Band gap and mean nearest-neighbour distance across crystals that contain magnesium

Below are 16 crystals that contain magnesium with their band gap and mean nearest-neighbour distance, all computed at the LDA level using VASP 6.6.1.

<table>
<tr><th>crystal</th><th>structure</th><th>band gap (eV)</th><th>mean nearest-neighbour distance (Å)</th></tr>
<tr><td>CaMgFeH6</td><td>F-43m</td><td>1.47</td><td>1.7332</td></tr>
<tr><td>MgSnO2</td><td>P4mm</td><td>1.39</td><td>2.0260</td></tr>
<tr><td>Mg2ZnCu3</td><td>R-3m</td><td>0.00</td><td>2.5720</td></tr>
<tr><td>MgCdPF</td><td>P-6m2</td><td>0.40</td><td>2.3609</td></tr>
<tr><td>Mg3ZnC4N8</td><td>R-3m</td><td>2.32</td><td>1.4575</td></tr>
<tr><td>Mg3Sc3Tl2</td><td>Amm2</td><td>0.00</td><td>3.0446</td></tr>
<tr><td>MgAgSb</td><td>half-Heusler</td><td>0.00</td><td>2.7758</td></tr>
<tr><td>MgZnO2</td><td>R-3m</td><td>2.84</td><td>2.0875</td></tr>
<tr><td>MgZrAlIr</td><td>F-43m</td><td>1.00</td><td>2.7516</td></tr>
<tr><td>Li3Mg</td><td>Fm-3m</td><td>0.00</td><td>2.9059</td></tr>
<tr><td>MgCdS2</td><td>P-4m2</td><td>2.02</td><td>2.4429</td></tr>
<tr><td>MgSiO3</td><td>Pbcn</td><td>4.77</td><td>1.6921</td></tr>
<tr><td>MgPtPb</td><td>Imma</td><td>0.00</td><td>2.7429</td></tr>
<tr><td>Cs4Mg2SbAsI2</td><td>Cm</td><td>1.04</td><td>3.0849</td></tr>
<tr><td>SrMg2InGe</td><td>I4mm</td><td>0.00</td><td>2.8378</td></tr>
<tr><td>Li2MgSiSe3S</td><td>Cm</td><td>2.41</td><td>2.2830</td></tr>
</table>

Crystals with a larger mean nearest-neighbour distance tend to have a smaller band gap. Despite a mean nearest-neighbour distance of 3.0849 Å, larger than the 2.5720 Å of Mg2ZnCu3, Cs4Mg2SbAsI2 has a band gap of 1.04 eV, which is larger than the 0.00 eV of Mg2ZnCu3. Of all entries, Cs4Mg2SbAsI2 has the largest mean nearest-neighbour distance, at 3.0849 Å, and Mg3ZnC4N8 the smallest, at 1.4575 Å.

As is usual for LDA, the calculated band gaps are likely smaller than measured ones. Some of these crystals exist only on paper, and calculations like these cannot tell which ones can be made.